## Calculated values for point defects in crystals that contain oxygen: gap between filled and empty levels and distance to the site's neighbours

The table that follows gives calculated values of gap between filled and empty levels and distance to the site's neighbours for 11 point defects in crystals that contain oxygen. All calculations were run in VASP 6.6.1 with HSE06.

| crystal | crystal structure | defect | gap between filled and empty levels (eV) | mean distance to neighbours (Å) |
|---|---|---|---|---|
| WO3 | P4/nmm | 25% Bi | 0.00 | 2.031 |
| SrSiO3 | cubic perovskite | Ba-doped, cell of 40 atoms | 4.57 | 2.635 |
| CuScO2 | P6_3/mmc | Se-doped, cell of 32 atoms | 3.21 | 2.267 |
| MgO | rock salt | Ca-doped, cell of 54 atoms | 6.43 | 2.219 |
| BaTiO3 | R3m | 25% Si | 4.57 | 2.087 |
| YGaO3 | P6_3cm | Cd-doped, cell of 30 atoms | 1.10 | 2.179 |
| ZnSiO3 | R3m | 4.76% N | 2.83 | 1.820 |
| TiO2 | I4_1/amd | 25% Pd | 2.72 | 1.974 |
| Si3Bi2O9 | P6_3/m | Sb-doped, cell of 28 atoms | 5.33 | 2.007 |
| PbTiO3 | P4mm | 25% V | 3.30 | 1.904 |
| SnO2 | P4_2/mnm | Ge-doped, cell of 24 atoms | 0.72 | 2.295 |

No clear relation between gap between filled and empty levels and distance to the site's neighbours emerges from this table. The distance to the site's neighbours ranges from 1.820 Å for ZnSiO3 with 4.76% N to 2.635 Å for Ba-doped SrSiO3.